This section reports the bulk modulus, minimum direct gap and elastic constant C13 of 8 crystals that contain bismuth. The values were calculated with GPAW 26.7.0, using PBEsol.

| crystal | bulk modulus (GPa) | minimum direct gap (eV) | C13 (GPa) |
|---|---|---|---|
| CuAgBi2O4 (P-6m2) | 102.36 | 1.271 | 94 |
| Ba4Bi2O (I4/mmm) | 35.54 | 0.467 | 20 |
| Li6BiAs (P4/mmm) | 34.68 | 0.663 | 27 |
| LiBiTe2 (R-3m) | 34.63 | 1.017 | 22 |
| BaLiBi (P6_3/mmc) | 29.76 | 0.557 | 19 |
| BaLiBi (P-6m2) | 28.85 | 0.327 | 11 |
| NaLi5Bi2 (P3m1) | 24.54 | 0.562 | 6 |
| KMgBi (P4/nmm) | 21.92 | 0.531 | 12 |

In general, the minimum direct gap is larger where the elastic constant C13 is higher. Compare Ba4Bi2O and NaLi5Bi2: the elastic constant C13 is higher for Ba4Bi2O (20 GPa against 6 GPa), whereas the minimum direct gap of Ba4Bi2O is smaller (0.467 eV against 0.562 eV). This does not follow the tendency. A mean minimum direct gap of 0.450 eV is obtained for the 3 crystals that contain barium, compared with 0.809 eV for the others. The smallest minimum direct gap was calculated for BaLiBi (P-6m2), 0.327 eV, whereas CuAgBi2O4 reaches the largest minimum direct gap in the set, 1.271 eV.